**Values of elastic constant C33, density, maximum zone-centre phonon frequency without LO shift and mean nearest-neighbour distance for crystals of space group R-3**

Listed here are the elastic constant C33, density, maximum zone-centre phonon frequency without LO shift and mean nearest-neighbour distance of 7 crystals of space group R-3. Each value was computed with SevenNet-l3i5 in SevenNet.

| crystal | C33 (GPa) | density (g/cm³) | max. phonon at Γ, no LO shift (cm⁻¹) | mean nearest-neighbour distance (Å) |
|---|---|---|---|---|
| La2ScAlO6 | 277.59 | 5.998 | 696 | 2.048 |
| Mg6TeSO12 | 216.47 | 3.849 | 787 | 1.888 |
| ZnIn2GeO6 | 189.50 | 6.615 | 644 | 1.991 |
| La2HfPbO6 | 127.79 | 7.556 | 623 | 2.202 |
| Lu2ScAlO6 | 207.29 | 7.474 | 670 | 1.999 |
| ZnIn2SiO6 | 233.53 | 6.421 | 696 | 1.912 |
| Lu4Ti3O12 | 161.42 | 8.002 | 743 | 2.009 |

Most pairs of crystals follow one pattern. The one with the higher density has the lower elastic constant C33. Not every pair fits. For La2ScAlO6 the density is 5.998 g/cm³, for Mg6TeSO12 it is 3.849 g/cm³, so La2ScAlO6 has the higher density. Its elastic constant C33, 277.59 GPa, is still higher than that of Mg6TeSO12, 216.47 GPa. Of these crystals, La2ScAlO6 has the highest elastic constant C33, at 277.59 GPa. La2HfPbO6 has the lowest elastic constant C33, at 127.79 GPa. For density, La2HfPbO6 and Lu2ScAlO6 are close, at 7.556 g/cm³ and 7.474 g/cm³. For elastic constant C33 they are far apart, at 127.79 GPa and 207.29 GPa.